## The ionisation energy and minimum direct gap of films with (100) faces from calculation

Calculations with VASP at the rev-vdW-DF2 level supply the ionisation energy and minimum direct gap of the 10 films with (100) faces assembled in the table. Structural relaxation preceded the calculations and was performed with PBEsol.

| crystal | crystal structure | film | ionisation energy (eV) | minimum direct gap (eV) |
|---|---|---|---|---|
| TiO2(100) | P2_1/c | 9.4 Å | 7.82 | 2.32 |
| HfTiO4(100) | C2/m | 10.0 Å | 6.24 | 2.16 |
| LiSiNO(100) | Pca2_1 | 13.0 Å | 6.20 | 3.71 |
| TeSe5(100) | C2 | 5.3 Å | 5.95 | 0.85 |
| ZnO(100) | – | 11 Å, Zn at the surface | 5.89 | 1.01 |
| HfO2(100) | P4_2/nmc | 8.9 Å | 5.37 | 3.09 |
| In2TeS(100) | Pmn2_1 | 6.3 Å | 5.11 | 0.25 |
| LiSbTe2(100) | P-42_1m | 14.6 Å | 5.06 | 0.77 |
| NaMgAs(100) | P4/nmm | 10.9 Å | 4.38 | 0.79 |
| CsCuO(100) | Cmcm | 11.8 Å | 2.46 | 0.55 |

On the whole, the ionisation energy and the minimum direct gap rise together: where the ionisation energy is higher, the minimum direct gap is usually larger too. One departure from the trend concerns TiO2(100) and LiSiNO(100). Although the ionisation energy of TiO2(100) is higher, at 7.82 eV compared with 6.20 eV, its minimum direct gap is smaller, 2.32 eV against 3.71 eV. Likewise, HfTiO4(100) has a higher ionisation energy than HfO2(100), with 6.24 eV against 5.37 eV, but its minimum direct gap of 2.16 eV is nonetheless smaller than that of HfO2(100), which is 3.09 eV.